**Calculated band gap and effective electron mass of crystals that contain oxygen**

The values in this table come from PBE calculations in FLEUR and cover the band gap and effective electron mass of 15 crystals that contain oxygen. Unlike the other columns, the mean atomic mass requires no calculation beyond the formula.

```
crystal                    band gap (eV)  mean atomic mass (u)  electron mass (mₑ)
ZnCr2O4 (I4_1/amd)                  1.36                  33.3                0.92
Li2TaNbO6 (R-3)                     2.82                  38.4                0.63
ZrO2 (P2_1/c)                       3.67                  41.1                1.66
Y2AlInO6 (R3)                       3.46                  41.6                0.42
HfZn2SiO6 (R3)                      3.25                  43.3                0.35
ZnRh2O4 (spinel)                    0.86                  47.9                0.51
Ba2CaMoO6 (Fm-3m)                   2.11                  50.7                0.89
Ba2ZrTiO6 (Fm-3m)                   2.35                  51.0                0.64
HgSbAsO6 (P312)                     0.46                  54.8                0.17
BaZrO3 (cubic perovskite)           3.17                  55.3                0.51
ZrHfO4 (P-4m2)                      4.27                  55.6                0.89
Hf3TiO8 (Cmmm)                      1.65                  59.3                1.45
CaPbO2 (Pmma)                       1.53                  69.8                0.26
Ba2HfPbO6 (Fm-3m)                   2.00                  75.6                0.30
RbAu3O2 (P-3m1)                     1.82                 118.1                1.28
```

Across these crystals, knowing the effective electron mass tells little about the band gap. HgSbAsO6 marks the lower end of the effective electron mass values with 0.17 mₑ, and ZrO2 the upper end with 1.66 mₑ.